Every value in the table below is a calculated one: UPET was used with PET-OMat-S+D3(BJ) to obtain the lattice parameter a, transverse speed of sound and elastic constant C44 of 16 crystals of space group P3m1.

| crystal | a (Å) | transverse speed of sound (km/s) | C44 (GPa) |
|---|---|---|---|
| Ga2InN3 | 3.307 | 3.62 | 71.35 |
| Ga2InP3 | 3.951 | 3.02 | 34.60 |
| Zn2BeSeS2 | 3.734 | 2.95 | 33.01 |
| Al2GaSbAs2 | 4.127 | 2.79 | 31.31 |
| AlGa2In3P6 | 3.998 | 2.95 | 31.06 |
| Al2GaSbP2 | 3.999 | 2.96 | 27.74 |
| AlGa2In3As6 | 4.159 | 2.38 | 24.64 |
| Ga5InSb6 | 4.376 | 2.12 | 21.76 |
| Ga2InSb3 | 4.432 | 2.04 | 20.48 |
| Zn3Te2Se | 4.211 | 2.01 | 19.71 |
| Zn2TeS | 4.054 | 2.10 | 17.30 |
| MgZn2Cd3S6 | 3.991 | 2.20 | 16.94 |
| Zn3HgTe4 | 4.369 | 1.69 | 15.52 |
| Zn2Hg2TeSe2S | 4.163 | 1.56 | 15.15 |
| Cd3TeSeS | 4.359 | 1.58 | 11.91 |
| Cd2HgSe3 | 4.346 | 1.47 | 11.60 |

The lattice parameter a is largest for Ga2InSb3 (4.432 Å) and smallest for Ga2InN3 (3.307 Å). If you sort the table by lattice parameter a, you will find that a larger lattice parameter a generally means a lower transverse speed of sound. Ga5InSb6 and Zn2Hg2TeSe2S are an example that does not fit. Although the lattice parameter a of Ga5InSb6 is larger (4.376 Å, versus 4.163 Å for Zn2Hg2TeSe2S), its transverse speed of sound is higher (2.12 km/s, versus 1.56 km/s). In lattice parameter a, Al2GaSbAs2 and Zn2Hg2TeSe2S hardly differ (4.127 Å and 4.163 Å). In transverse speed of sound, on the other hand, they are clearly different (2.79 km/s and 1.56 km/s).